For 12 crystals that contain gallium, the elastic constant C13 and estimated Vickers hardness were calculated with PET-OMat-S+D3(BJ) in UPET 0.3.1. The values are collected in the following table.

```json
[
  {"crystal": "GaInN2 (P3m1)", "C13 (GPa)": 78.7, "estimated Vickers hardness (GPa)": 12},
  {"crystal": "Ga3In2P5 (R3m)", "C13 (GPa)": 39.5, "estimated Vickers hardness (GPa)": 6},
  {"crystal": "Al2Ga4As3P3 (P3m1)", "C13 (GPa)": 33.5, "estimated Vickers hardness (GPa)": 6},
  {"crystal": "Al2GaIn3P6 (P3m1)", "C13 (GPa)": 40.2, "estimated Vickers hardness (GPa)": 6},
  {"crystal": "Al2Ga4Sb3As3 (P3m1)", "C13 (GPa)": 30.4, "estimated Vickers hardness (GPa)": 5},
  {"crystal": "Ga4In3P7 (R3m)", "C13 (GPa)": 39.7, "estimated Vickers hardness (GPa)": 6},
  {"crystal": "AlGa2BN4 (P-42m)", "C13 (GPa)": 157.9, "estimated Vickers hardness (GPa)": 21},
  {"crystal": "Ga2In3Sb2As3 (R3m)", "C13 (GPa)": 30.0, "estimated Vickers hardness (GPa)": 4},
  {"crystal": "AlGa2In3Sb6 (P3m1)", "C13 (GPa)": 24.3, "estimated Vickers hardness (GPa)": 3},
  {"crystal": "GaAlN2 (P3m1)", "C13 (GPa)": 87.1, "estimated Vickers hardness (GPa)": 18},
  {"crystal": "Ga5InSb6 (P3m1)", "C13 (GPa)": 25.6, "estimated Vickers hardness (GPa)": 4},
  {"crystal": "GaInBP3 (P3m1)", "C13 (GPa)": 56.2, "estimated Vickers hardness (GPa)": 4}
]
```

Among these crystals, AlGa2BN4 has the highest elastic constant C13, at 157.9 GPa, and AlGa2In3Sb6 the lowest, at 24.3 GPa. For most pairs of crystals, the one with the higher estimated Vickers hardness also has the higher elastic constant C13. The trend does not hold for Al2Ga4As3P3 and GaInBP3. Although the estimated Vickers hardness of Al2Ga4As3P3 is higher, at 6 GPa compared with 4 GPa, its elastic constant C13 is lower: 33.5 GPa against 56.2 GPa. Of the crystals in the table, 3 contain nitrogen. Their mean elastic constant C13 is 107.9 GPa, against 35.5 GPa for the others.